# Minimum direct gaps of crystals of two elements

GPAW calculations with PBE+D3 gave the minimum direct gaps of the 16 crystals of two elements set out in the table. The geometries used here come from an earlier relaxation with PBEsol. Mean atomic masses are worked out from the formulae alone and are not part of the computed results.

```
crystal,structure,mean atomic mass (u),minimum direct gap (eV)
Be2C,antifluorite,10.0,4.25
BeO,P4_2/mnm,12.5,7.27
SiO2,Ima2,20.0,5.93
SiO2,P6_222,20.0,6.03
SiC,wurtzite,20.0,3.96
AlN,wurtzite,20.5,4.13
SnO2,I4_1/amd,50.2,1.73
NaBr,rock salt,51.4,4.22
TeO2,P4_32_12,53.2,2.99
CeO2,fluorite,57.4,2.06
BeTe,zinc blende,68.3,3.81
ZnSe,wurtzite,72.2,1.44
MgTe,P6_3mc,76.0,2.35
BiCl3,ReO3 type,78.8,1.09
Lu2O3,P-3m1,79.6,4.11
MgTe2,Pa-3,93.2,1.06
```

Minimum direct gap runs from 1.06 eV for MgTe2 up to 7.27 eV for BeO. Minimum direct gap and mean atomic mass broadly run against each other here: a larger minimum direct gap usually comes with a lower mean atomic mass.

It does not hold for Lu2O3 against SnO2: minimum direct gap 4.11 eV against 1.73 eV, but mean atomic mass 79.6 u against 50.2 u, so the mean atomic mass of Lu2O3 is higher. A further case: NaBr has a larger minimum direct gap than SiC (4.22 eV as opposed to 3.96 eV), and yet the mean atomic mass of NaBr, 51.4 u, is higher than that of SiC, 20.0 u. Splitting the table, the 3 crystals that contain silicon average 5.31 eV in minimum direct gap, and the rest average 3.12 eV.